# Table of formation energy and mean nearest-neighbour distance: crystals of space group Fmmm

We calculated the formation energy and mean nearest-neighbour distance of 19 crystals of space group Fmmm with PET-OMat-S, using UPET 0.3.1. The results are collected in the table.

| crystal | formation energy (eV/atom) | mean nearest-neighbour distance (Å) |
|---|---|---|
| InTlAsI | -0.21 | 2.9871 |
| InTlAsBr | -0.35 | 2.9057 |
| InTlAsCl | -0.45 | 2.8527 |
| Ti2W5 | -0.03 | 2.7495 |
| W5Mo2 | 0.00 | 2.7491 |
| Ta2NbAl9 | -0.36 | 2.7284 |
| GeSn | 0.13 | 2.7209 |
| ReMo2 | 0.07 | 2.7186 |
| TiMo2 | -0.07 | 2.6943 |
| ScCoSn | -0.29 | 2.6808 |
| ZrMoSi | -0.49 | 2.6261 |
| Fe2Pd | 0.01 | 2.6128 |
| Mn4Al8Co2CuAu | -0.35 | 2.5470 |
| MnFe3Co2Ni2 | -0.01 | 2.4731 |
| Mn2Fe3Co7 | 0.05 | 2.4422 |
| MnFe2 | 0.05 | 2.4380 |
| Sc2AlInN4 | -1.11 | 2.1938 |
| SrLi2PbN2 | -0.21 | 2.1692 |
| Ca2LiMg2B3N6 | -1.02 | 1.7086 |

Of the crystals in the table, GeSn has the highest formation energy (0.13 eV/atom) and Sc2AlInN4 the lowest (-1.11 eV/atom). In this table, the mean nearest-neighbour distance and the formation energy show no clear relation. If we separate the 3 crystals that contain nitrogen from the rest, their mean formation energy is -0.78 eV/atom, against -0.14 eV/atom for the rest.